Minimum direct gap and volume per atom of crystals that contain gallium, calculated values

Using the unnamed code with PBE, the minimum direct gap and volume per atom were calculated for 15 crystals that contain gallium, and the results are collected below. The mean atomic mass requires no calculation beyond the formula and is given for reference.

| crystal | structure | minimum direct gap (eV) | volume per atom (Å³) | mean atomic mass (u) |
|---|---|---|---|---|
| Sc3GaO6 | R3 | 4.4 | 11.43 | 30 |
| Lu4NbGaO10 | Cc | 3.5 | 14.87 | 64 |
| GaHO2 | Pmn2_1 | 3.0 | 8.24 | 26 |
| AlGa2N3 | R3 | 2.4 | 11.38 | 35 |
| AlGa2N3 | Imm2 | 2.3 | 11.38 | 35 |
| AlGa2N3 | P3m1 | 2.1 | 11.39 | 35 |
| Al2Ga3P5 | R3m | 1.7 | 20.88 | 42 |
| Al4GaP5 | Imm2 | 1.7 | 20.89 | 33 |
| Ga2O3 | Cmcm | 1.3 | 9.66 | 37 |
| K2NaGaAs2 | Ibam | 0.8 | 28.34 | 53 |
| Ga4P3N | P-4m2 | 0.5 | 18.28 | 48 |
| Y3GaN4 | P-43m | 0.4 | 16.63 | 49 |
| AlGa2Sb3 | Imm2 | 0.2 | 30.04 | 89 |
| AlGaSbP | P3m1 | 0.2 | 25.08 | 62 |
| GaCuTe2 | I-42d | 0.2 | 28.25 | 97 |

Crystals with a higher mean atomic mass tend to have a smaller minimum direct gap. The tendency does not hold for Lu4NbGaO10 and Ga2O3. Although Lu4NbGaO10 has a higher mean atomic mass (64 u, against 37 u for Ga2O3), its minimum direct gap of 3.5 eV is larger than the 1.3 eV of Ga2O3. Averaged over the 4 crystals that contain oxygen, the minimum direct gap is 3.1 eV. For the remaining crystals the mean is 1.1 eV. Not all of the crystals considered here are necessarily obtainable, as calculations of this kind cannot show this. Some exist only as computed structures.